**Crystals of space group Pm-3m that contain oxygen compared by lattice parameter a and longitudinal speed of sound**

This brief covers 14 crystals of space group Pm-3m that contain oxygen. For each, it gives lattice parameter a and longitudinal speed of sound. The values come from MACE-MPA-0 calculations run in MACE.

<table>
<tr><th>crystal</th><th>a (Å)</th><th>longitudinal speed of sound (km/s)</th></tr>
<tr><td>Ti4O</td><td>4.11</td><td>6.501</td></tr>
<tr><td>MgCu3O4</td><td>4.24</td><td>6.131</td></tr>
<tr><td>Mg3CuO4</td><td>4.25</td><td>8.206</td></tr>
<tr><td>Zn3CdO4</td><td>4.47</td><td>5.700</td></tr>
<tr><td>MgCd3O4</td><td>4.68</td><td>5.332</td></tr>
<tr><td>Y3GaO</td><td>4.71</td><td>4.996</td></tr>
<tr><td>Ca3ZnO4</td><td>4.72</td><td>7.207</td></tr>
<tr><td>Na3IO</td><td>4.76</td><td>4.608</td></tr>
<tr><td>Ca3MnO4</td><td>4.76</td><td>7.628</td></tr>
<tr><td>Eu3CoO4</td><td>4.93</td><td>4.744</td></tr>
<tr><td>Sr3NiO4</td><td>5.03</td><td>5.786</td></tr>
<tr><td>Sr3PbO</td><td>5.19</td><td>3.937</td></tr>
<tr><td>Cd4S3O</td><td>5.34</td><td>4.521</td></tr>
<tr><td>Ba4S3O</td><td>6.29</td><td>4.216</td></tr>
</table>

The lattice parameter a and the longitudinal speed of sound tend to move in opposite directions. Crystals with a larger lattice parameter a mostly have a lower longitudinal speed of sound. Not every pair fits. For Ca3MnO4, the lattice parameter a is 4.76 Å, larger than the 4.47 Å of Zn3CdO4. Its longitudinal speed of sound of 7.628 km/s is higher than the 5.700 km/s of Zn3CdO4. The tendency also breaks for Sr3NiO4 and Y3GaO. Sr3NiO4 leads in lattice parameter a with 5.03 Å to 4.71 Å. Its longitudinal speed of sound of 5.786 km/s is nonetheless higher than the 4.996 km/s found for Y3GaO. The highest longitudinal speed of sound belongs to Mg3CuO4, at 8.206 km/s. The lowest belongs to Sr3PbO, at 3.937 km/s.